**Crystals that contain caesium, calculated band gap and mean nearest-neighbour distance**

The table lists band gap and mean nearest-neighbour distance for 9 crystals that contain caesium, calculated with LDA in VASP.

```
crystal       structure  band gap (eV)  mean nearest-neighbour distance (Å)
CsNa4              Immm          0.000                               3.6023
CsHgSbSe2S       Cmc2_1          0.908                               2.7335
CsRbGa2BrCl5       Imm2          0.782                               2.6534
CsHgSbS3         Cmc2_1          1.166                               2.6285
CsNa5S6            Amm2          0.666                               2.4886
Cs2Zn3SeN2       P6/mmm          0.603                               2.3875
Cs2ZrF6           P-3m1          6.939                               2.2145
Cs2PdC2           P-3m1          1.553                               2.1819
Cs2TiF6           P-3m1          5.026                               2.1168
```

On the whole, mean nearest-neighbour distance runs against band gap: the larger the band gap, the smaller the mean nearest-neighbour distance, with exceptions. Compare CsHgSbSe2S and Cs2Zn3SeN2. CsHgSbSe2S has a larger band gap (0.908 eV vs 0.603 eV), but its mean nearest-neighbour distance is larger: 2.7335 Å vs 2.3875 Å. Of all entries, CsNa4 has the largest mean nearest-neighbour distance, 3.6023 Å, and Cs2TiF6 the smallest mean nearest-neighbour distance, 2.1168 Å.